Overview of lattice parameter a and minimum optical phonon frequency in crystals of space group P-4m2 that contain arsenic

Below are the lattice parameter a and minimum optical phonon frequency of 15 crystals of space group P-4m2 that contain arsenic. All values were calculated with PET-OMat-S using UPET.

| crystal | a (Å) | min. optical phonon at Γ (cm⁻¹) |
|---|---|---|
| ZnSnAs2 | 4.2377 | 60 |
| AlInAs2 | 4.2046 | 69 |
| AlSbAs2 | 4.1792 | 74 |
| GaSbAs2 | 4.1700 | 43 |
| Al3CuAs2Te2 | 4.1507 | 52 |
| AlGa7As8 | 4.0691 | 41 |
| Ga3AlAs4 | 4.0677 | 65 |
| Al3CuAs2Se2 | 4.0113 | 61 |
| LiNd2AgAs4 | 4.0083 | -110 |
| Na2MnCoAs2 | 3.9394 | 108 |
| Al3CuAs2S2 | 3.9226 | 73 |
| Ni3Pt3As2 | 3.7782 | -39 |
| AlInAs2N4 | 3.5989 | -233 |
| Co2CuAuAs2 | 3.4824 | -60 |
| B2AsN | 3.0201 | 307 |

In these data, lattice parameter a and minimum optical phonon frequency do not appear to be related in any clear way.

Where the table gives a negative phonon frequency, the frequency is in fact imaginary. This means the structure is not stable in this form.